Screening crystals that contain zirconium by formation energy, density and volume per atom

Here we give the formation energy, density and volume per atom for 13 crystals that contain zirconium. These are calculated values, obtained with r2SCAN in VASP. Keep in mind that the mean atomic mass is taken from the formula and is not an output of the calculations.

```
crystal        structure  formation energy (eV/atom)  mean atomic mass (u)  density (g/cm³)  volume per atom (Å³)
KScZr2O6            Amm2                       −3.35                 36.25            4.263                  14.1
ScZrBC2             Cmcm                       −0.79                 34.20            4.768                  11.9
SrZrAl2O6            R32                       −3.34                 32.88            5.343                  10.2
ZrNbO4              Pmmn                       −3.18                 41.35            6.279                  10.9
ZrHfTi2Si4Ge4         P2                       −0.44                 64.03            6.629                  16.0
Ba4Zr2HfTiO12     I4/mmm                       −3.62                 57.51            6.707                  14.2
Zr6Ga2Ni           P-62m                       −0.46                 82.83            6.902                  19.9
ZrNb2N3             C2/m                       −1.46                 53.18            7.833                  11.3
ZrHf3O8             P2/m                       −3.85                 62.89            8.343                  12.5
ZrHf2MoO8          P-42m                       −3.37                 56.01            8.618                  10.8
Zr10ZnCdPb6        P-31m                       −0.40                129.62            9.603                  22.4
ZrHfMoN3            I4mm                       −1.45                 67.95            9.960                  11.3
ZrW3Si4           Cmc2_1                       −0.13                 94.39           10.499                  14.9
```

Where the mean atomic mass is higher, the volume per atom is usually larger too. Compare ZrHf2MoO8 and ScZrBC2. The mean atomic mass of ZrHf2MoO8 (56.01 u) is higher than that of ScZrBC2 (34.20 u), but the volume per atom of ZrHf2MoO8 (10.8 Å³) is smaller than that of ScZrBC2 (11.9 Å³). Likewise, ZrHfMoN3 has a higher mean atomic mass than KScZr2O6 (67.95 u and 36.25 u), and yet the volume per atom is smaller for ZrHfMoN3, with 11.3 Å³ as opposed to 14.1 Å³ for KScZr2O6.